A table of density and mean nearest-neighbour distance for crystals of two elements

The values in the following table, the density and mean nearest-neighbour distance of 9 crystals of two elements, were obtained from MACE-MPA-0 calculations in MACE 0.3.16. Unlike the other columns, the mean atomic mass is not calculated but taken from the chemical formula.

```
crystal     structure  density (g/cm³)  mean atomic mass (u)  mean nearest-neighbour distance (Å)
Ti3O             P312              4.9                    40                                2.117
Mg2C     antifluorite              2.5                    20                                2.363
CoCu5            C2/m              8.8                    63                                2.542
Fe3As      Cu3Au type              8.3                    61                                2.580
Sr3P4            Fdd2              3.5                    55                                2.592
SiSn3             R3m              5.1                    96                                2.669
AlAg3            Pmmn              8.5                    88                                2.855
Au3Pd          I4/mmm             16.7                   174                                2.899
GeSn3           I-42d              6.8                   107                                2.925
```

The mean atomic mass and the mean nearest-neighbour distance largely go together: a higher mean atomic mass usually comes with a larger mean nearest-neighbour distance. One exception is CoCu5, which has a higher mean atomic mass than Sr3P4 (63 u against 55 u) but a smaller mean nearest-neighbour distance (2.542 Å against 2.592 Å). The largest mean nearest-neighbour distance belongs to GeSn3 (2.925 Å) and the smallest to Ti3O (2.117 Å).